For 13 tantalum vacancies in crystals that contain oxygen, the table gives the maximum atomic spin moment, gap between filled and empty levels and outward shift of the neighbours. These are calculated values, obtained with PBEsol in the unnamed plane-wave code.

| crystal | crystal structure | defect | max. spin moment of an atom (μB) | gap between filled and empty levels (eV) | mean outward shift of neighbours (Å) |
|---|---|---|---|---|---|
| KLiTa2O6 | R3 | Ta vacancy (site 1 of 2), cell of 29 atoms | 0.98 | 0.54 | 0.4 |
| ScZrTaO6 | P4_2nm | Ta vacancy, cell of 35 atoms | 0.95 | 0.21 | 0.3 |
| ScHfTaO6 | P4_2nm | Ta vacancy, cell of 35 atoms | 0.94 | 0.15 | 0.3 |
| NaLiTaNbO6 | R3 | Ta vacancy, cell of 39 atoms | 0.87 | 0.00 | 0.4 |
| MgTa2O6 | Pmn2_1 | Ta vacancy, cell of 35 atoms | 0.85 | 0.24 | 0.2 |
| SrTaNO2 | C2/m | Ta vacancy (site 2 of 3), cell of 39 atoms | 0.80 | 0.00 | 0.1 |
| TaAlO4 | Pbcn | Ta vacancy, cell of 47 atoms | 0.69 | 0.08 | 0.2 |
| KTaO3 | cubic perovskite | Ta vacancy, cell of 39 atoms | 0.51 | 0.00 | 0.1 |
| Ba2TaAlO6 | Fm-3m | Ta vacancy, cell of 39 atoms | 0.41 | 0.00 | 0.2 |
| Li3TaO4 | Pmn2_1 | Ta vacancy, cell of 31 atoms | 0.32 | 0.70 | −0.5 |
| LiTa2AgO6 | R3 | Ta vacancy (site 2 of 2), cell of 39 atoms | 0.29 | 0.00 | 0.1 |
| SrTa2O6 | P4/mmm | Ta vacancy, cell of 35 atoms | 0.27 | 0.86 | −0.3 |
| LaYTa2O8 | C2 | Ta vacancy (site 1 of 2), cell of 23 atoms | 0.27 | 0.51 | −0.5 |

In this table the gap between filled and empty levels and the outward shift of the neighbours show no clear relation to each other.